This table holds ionisation energy and minimum direct gap for 15 films with (11-20) faces. The values come from PBEsol calculations in VASP 6.6.1.

```
crystal	crystal structure	film	ionisation energy (eV)	minimum direct gap (eV)
LiSbTe2(11-20)	P-3m1	8.5 Å	4.7	0.6
ZnHgSe2(11-20)	R3m	10.4 Å	5.5	0.9
Si2GeC(11-20)	P3m1	3.5 Å	4.7	0.3
AlCuO2(11-20)	P6_3/mmc	4.3 Å	4.7	1.3
Zn7Al7P5S7N2(11-20)	–	13 Å, N at the surface	5.4	1.7
MgZnS2(11-20)	R3m	7.8 Å	6.2	2.8
AlBP2(11-20)	P3m1	13.9 Å	4.6	0.7
ZnBeS2(11-20)	R3m	5.4 Å	6.3	2.3
Zn5Te3S2(11-20)	R3m	6.1 Å	5.5	1.9
GaIn2N3(11-20)	P3m1	5.1 Å	5.2	0.6
AlBN2(11-20)	P3m1	12.8 Å	4.5	2.0
LaAgO2(11-20)	R-3m	7.6 Å	4.3	2.8
Zn2CdHgS4(11-20)	P3m1	5.9 Å	6.0	2.0
Cd2TeSe(11-20)	P3m1	13.3 Å	5.4	1.1
SrBiSbO6(11-20)	P312	5.4 Å	6.6	1.3
```

Ionisation energy and minimum direct gap show no clear relation in this table. SrBiSbO6(11-20) has the highest ionisation energy in the table (6.6 eV), and LaAgO2(11-20) has the lowest (4.3 eV). The ionisation energy averages 5.9 eV over the 5 crystals that contain sulfur and 5.0 eV over all others.